# Change in volume per atom, maximum gap near the Fermi level and distance to the site's neighbours of point defects in crystals that contain indium

The table lists the change in volume per atom, maximum gap near the Fermi level and distance to the site's neighbours of 7 point defects in crystals that contain indium. All values were calculated with r2SCAN in GPAW 26.7.0.

| crystal | crystal structure | defect | change in volume (%) | max. gap near the Fermi level (eV) | mean distance to neighbours (Å) |
|---|---|---|---|---|---|
| Al3GaIn2Sb6 | Cm | 16.7% Te | 2.3 | 0.600 | 2.86 |
| Al2GaIn2Sb5 | Imm2 | 10% Sn | 0.1 | 0.756 | 2.66 |
| InAs | I-4m2 | 25% Cd, −3% biaxial strain in the (001) plane | 0.5 | 0.226 | 2.62 |
| GaIn2As3 | I-4m2 | 25% Cd | −0.6 | 0.219 | 2.62 |
| AlInAs2 | P3m1 | Si-doped, cell of 36 atoms | 0.4 | 0.772 | 2.46 |
| Al5InAs6 | Cm | Si-doped, cell of 24 atoms | −0.1 | 1.107 | 2.44 |
| InAlN2 | Cm | S-doped, cell of 36 atoms | 3.8 | 1.504 | 2.39 |

- At 1.504 eV, the maximum gap near the Fermi level of S-doped InAlN2 is the largest in the set. At 0.219 eV, that of GaIn2As3 with 25% Cd is the smallest.
- Where the distance to the site's neighbours is larger, the maximum gap near the Fermi level is usually smaller.
- Al3GaIn2Sb6 with 16.7% Te runs against this tendency when compared with GaIn2As3 with 25% Cd. Its distance to the site's neighbours is larger, with 2.86 Å as opposed to 2.62 Å. Its maximum gap near the Fermi level, however, is larger, with 0.600 eV as opposed to 0.219 eV.